Listed here are ionisation energy, electron affinity and minimum direct gap for 8 films with (11-20) faces. The values were obtained from calculations with r2SCAN+D3(BJ)-ATM in the unnamed plane-wave code.

| crystal | crystal structure | film | ionisation energy (eV) | electron affinity (eV) | minimum direct gap (eV) |
|---|---|---|---|---|---|
| SrTa2O6(11-20) | P-31m | 7.9 Å | 7.841 | 3.1 | 4.73 |
| ScInN2(11-20) | P3m1 | 3.6 Å | 4.610 | 2.8 | 1.95 |
| Li2TaNbO6(11-20) | R-3 | 10.3 Å | 7.339 | 3.6 | 3.69 |
| Sc3AlN4(11-20) | R-3m | 7.7 Å | 3.433 | 2.9 | 0.56 |
| Ca2NCl(11-20) | R-3m | 10.9 Å | 3.009 | 1.4 | 1.68 |
| CuScO2(11-20) | R-3m | 6.4 Å | 4.289 | 1.8 | 2.61 |
| AlInSbAs(11-20) | P3m1 | 10.9 Å | 5.202 | 3.9 | 1.25 |
| SiGe4Sn(11-20) | P3m1 | 4.1 Å, H-capped | 5.049 | 2.9 | 2.31 |

Of the listed crystals, AlInSbAs(11-20) has the largest electron affinity, at 3.9 eV, and Ca2NCl(11-20) the smallest, at 1.4 eV. Where the ionisation energy is higher, the electron affinity is usually larger too. Not all crystals follow this pattern. For SrTa2O6(11-20), the ionisation energy is 7.841 eV and thus higher than the 5.202 eV of AlInSbAs(11-20), while the electron affinity of SrTa2O6(11-20) (3.1 eV) is smaller than that of AlInSbAs(11-20) (3.9 eV).